### Work function and surface energy for a set of films with (100) faces that contain molybdenum

The data set covers 10 films with (100) faces that contain molybdenum. For each of them the table gives the work function and surface energy, calculated with PBEsol in GPAW.

| crystal | crystal structure | film | work function (eV) | surface energy (J/m²) |
|---|---|---|---|---|
| Ni4WMo(100) | C2/m | 15.2 Å | 5.21 | 2.978 |
| VMoGe4(100) | P2_1/m | 18.9 Å | 4.76 | 1.978 |
| MoSi2(100) | I4/mmm | 6.4 Å | 4.75 | 2.957 |
| MoSiGe(100) | I4mm | 6.5 Å | 4.72 | 2.577 |
| Mo2AsP(100) | Pmn2_1 | 6.5 Å | 4.45 | 2.057 |
| W4Mo(100) | C2/m | 12.9 Å | 4.42 | 3.795 |
| W2Mo3(100) | C2/m | 6.4 Å | 4.23 | 3.513 |
| TaMoSi2Ge2(100) | C2/m | 12.2 Å | 4.23 | 1.948 |
| Ti2Mo2CN(100) | Imm2 | 8.4 Å | 3.84 | 2.209 |
| Nb2WMo2(100) | C2/m | 6.5 Å | 3.60 | 3.101 |

The surface energy is highest for W4Mo(100), at 3.795 J/m², and lowest for TaMoSi2Ge2(100), at 1.948 J/m². Across this table, the work function shows no clear dependence on the surface energy. Of the crystals in the table, 4 contain tungsten. Their mean surface energy is 3.347 J/m², while the others average 2.288 J/m².